**Calculated surface energy and density of states near the Fermi level for films that contain hafnium**

Here we look at 9 films that contain hafnium. For each one, the table gives the surface energy and density of states near the Fermi level, calculated with PBE using CP2K 2026.2.

| crystal | crystal structure | film | surface energy (J/m²) | DOS within 0.2 eV of the Fermi level (states/eV per atom) |
|---|---|---|---|---|
| HfC(110) | rock salt | 6.6 Å | 3.51 | 0.2 |
| ZrHfN2(010) | C2/m | 6.4 Å | 2.46 | 0.6 |
| HfSi(010) | Pnma | 5.6 Å | 1.84 | 0.4 |
| HfTiSi2(010) | Pmn2_1 | 13.3 Å | 2.62 | 0.5 |
| Hf5Te4(001) | I4/m | 7.6 Å | 1.16 | 0.9 |
| HfNiSi2(100) | Pmn2_1 | 7.7 Å | 1.39 | 0.4 |
| Hf2Ga(101) | I4/mcm | 10.4 Å | 1.85 | 0.9 |
| HfRh3(111) | Cu3Au type | 9.1 Å | 2.12 | 1.0 |
| HfTi3N4(110) | P4/mmm | 6.5 Å | 1.30 | 0.4 |

It is natural to ask whether the density of states near the Fermi level and the surface energy are linked. For the crystals in this table, there is no clear sign that they are. Of all the crystals in the table, HfC(110) has the highest surface energy, at 3.51 J/m², and Hf5Te4(001) has the lowest surface energy, at 1.16 J/m².